**Results for films that contain tin: density of states near the Fermi level and work function**

The table lists density of states near the Fermi level and work function for 12 films that contain tin. We compute all values with optB88-vdW in SIESTA. Before these calculations, another method, PBEsol, relaxes the crystal structures.

```
crystal          crystal structure                     film  DOS within 0.2 eV of the Fermi level (states/eV per atom)  work function (eV)
Si2Ge2SnC(100)                Imm2                    5.4 Å                                                       0.31               4.752
Ni2AgSn(110)               Heusler                    8.6 Å                                                       0.63               4.618
Fe6GeSn(0001)                    –   8 Å, Ge at the surface                                                       0.75               4.519
CuAg2Sn(100)                Pmn2_1                    4.6 Å                                                       0.49               4.503
Fe3Sn(0001)                      –   8 Å, Sn at the surface                                                       0.73               4.474
Ti2Ni2GeSn(110)                  –   8 Å, Sn at the surface                                                       0.62               4.450
Cu3Sn(001)                       –  10 Å, Sn at the surface                                                       0.36               4.404
InCu6Sn(001)                     –  10 Å, In at the surface                                                       0.32               4.399
PtSn(10-10)              NiAs type                   14.3 Å                                                       0.45               4.343
Ge3Sn4(001)                   C2/m                   18.4 Å                                                       0.46               4.210
Al2Cu2Sn(010)                    –   9 Å, Sn at the surface                                                       0.36               4.179
TiCu6Sn(001)                     –  10 Å, Ti at the surface                                                       0.72               3.655
```

Si2Ge2SnC(100) has the largest work function in the table, at 4.752 eV, and TiCu6Sn(001) the smallest, at 3.655 eV. We find no clear link between the density of states near the Fermi level and the work function for these crystals. The 5 crystals that contain copper have a mean work function of 4.228 eV. The others average 4.481 eV.